Each of the 11 crystals that contain zirconium in the table was calculated with SevenNet-0 using SevenNet 0.13.0, and the columns give their maximum zone-centre phonon frequency without LO shift, Debye temperature and longitudinal speed of sound.

```
crystal,structure,"max. phonon at Γ, no LO shift (cm⁻¹)",elastic Debye temperature (K),longitudinal speed of sound (km/s)
Sr2ZrSnO6,P4mm,737.6,434.3,6.2
Mg2ZrTiO6,R3,660.7,584.8,7.5
ZrHfTi2N4,P4mm,605.7,577.2,7.5
Zr3HfO8,R-3m,600.3,545.8,7.1
Ba3ZrNb2O9,Cmmm,590.1,464.6,6.3
ZrHfTa2O8,Pm,536.3,357.2,4.6
ZrHf2TiN4,R3m,533.0,472.3,6.3
ZrHfN2,P4/mmm,370.2,451.5,6.2
Zr3Co3SiGe2,P-6,318.7,347.8,5.4
ZrMnAlCo,F-43m,303.4,290.1,5.1
Zr3Au4,R-3,155.6,147.7,3.6
```

As a rule, though not always, a crystal with a higher Debye temperature also has a higher maximum zone-centre phonon frequency without LO shift. The trend does not hold for Zr3HfO8 and Sr2ZrSnO6. With 545.8 K, Zr3HfO8 has the higher Debye temperature (against 434.3 K for Sr2ZrSnO6), but its maximum zone-centre phonon frequency without LO shift is lower: 600.3 cm⁻¹ against 737.6 cm⁻¹. A further exception is found for ZrHfN2 and ZrHfTa2O8. The Debye temperature of ZrHfN2 is higher (451.5 K against 357.2 K), yet its maximum zone-centre phonon frequency without LO shift is lower (370.2 cm⁻¹ against 536.3 cm⁻¹). Taking the 5 crystals that contain oxygen as one group and the rest as another, the mean maximum zone-centre phonon frequency without LO shift comes to 625.0 cm⁻¹ and 381.1 cm⁻¹.